The following table contains the mean nearest-neighbour distance, work function and surface energy of 13 films with (001) faces. All values are calculated, using PBE in VASP.

```
crystal	crystal structure	film	mean nearest-neighbour distance (Å)	work function (eV)	surface energy (J/m²)
CoGe(001)	P2_13	4.6 Å	2.350	4.522	1.23
Ni(001)	fcc	8.8 Å	2.451	4.904	2.22
PtRuSiGe(001)	P2_1	14.7 Å	2.505	4.376	1.07
HfSi2(001)	Cmcm	5.5 Å	2.538	4.333	1.63
Ni3Sn4(001)	C2/m	5.1 Å	2.563	4.330	0.80
ZrNi(001)	Cmcm	6.1 Å	2.581	3.812	1.89
WMo2(001)	Fmmm	13.5 Å	2.694	4.496	2.87
PdSn4(001)	Ccce	13.1 Å	2.741	4.211	0.62
CaSi(001)	Cmcm	11.7 Å	2.748	3.330	0.76
HgSb4(001)	P2_1/c	19.1 Å	2.843	4.427	0.38
Hf2Au(001)	I4/mmm	5.9 Å	2.926	3.886	2.71
Sn(001)	Cmce	6.5 Å	3.085	4.121	0.27
LaBi(001)	rock salt	10.0 Å	3.277	3.605	0.45
```

The mean nearest-neighbour distance ranges from 2.350 Å for CoGe(001) to 3.277 Å for LaBi(001). Crystals with a larger mean nearest-neighbour distance tend to have a smaller work function. HgSb4(001) and ZrNi(001) run against this tendency. HgSb4(001) has the larger mean nearest-neighbour distance of the two (2.843 Å against 2.581 Å), yet its work function is larger (4.427 eV against 3.812 eV). With values of 2.741 Å and 2.748 Å, PdSn4(001) and CaSi(001) hardly differ in mean nearest-neighbour distance. Their work function, however, is 4.211 eV and 3.330 eV respectively.